## Computed values of formation energy, minimum direct gap and mean nearest-neighbour distance for crystals that contain cadmium

Calculations with PBEsol in VASP 6.6.1 were carried out for 8 crystals that contain cadmium. The table gives the resulting formation energy, minimum direct gap and mean nearest-neighbour distance.

```
crystal,formation energy (eV/atom),minimum direct gap (eV),mean nearest-neighbour distance (Å)
Ga2CdO4 (R3m),-1.66,1.48,1.9606
Cd3SiGe2N6 (C2/m),0.06,1.34,2.0797
Zn3CdSeS3 (Pm),-0.72,1.50,2.3563
TiCdP2 (R3m),-0.20,1.00,2.3702
Mg3CdHgSe4S (Pm),-0.90,0.64,2.5486
MgCd4Se5 (I-4m2),-0.69,0.81,2.6170
CdSnSe2 (P-4m2),-0.30,0.62,2.7151
Cd5Te4Se (Imm2),-0.41,0.49,2.7422
```

The minimum direct gap ranges from 0.49 eV for Cd5Te4Se to 1.50 eV for Zn3CdSeS3. The mean nearest-neighbour distance and the minimum direct gap tend to move in opposite directions: where the mean nearest-neighbour distance is larger, the minimum direct gap is mostly smaller. The tendency does not hold for Zn3CdSeS3 and Ga2CdO4. Although the mean nearest-neighbour distance of Zn3CdSeS3 is larger (2.3563 Å, compared with 1.9606 Å), its minimum direct gap of 1.50 eV is larger than the 1.48 eV of Ga2CdO4. Zn3CdSeS3 and TiCdP2 have nearly the same mean nearest-neighbour distance (2.3563 Å and 2.3702 Å) but clearly different values of the minimum direct gap (1.50 eV and 1.00 eV). For the 5 entries that contain selenium, the minimum direct gap averages 0.81 eV. The remaining entries average 1.27 eV.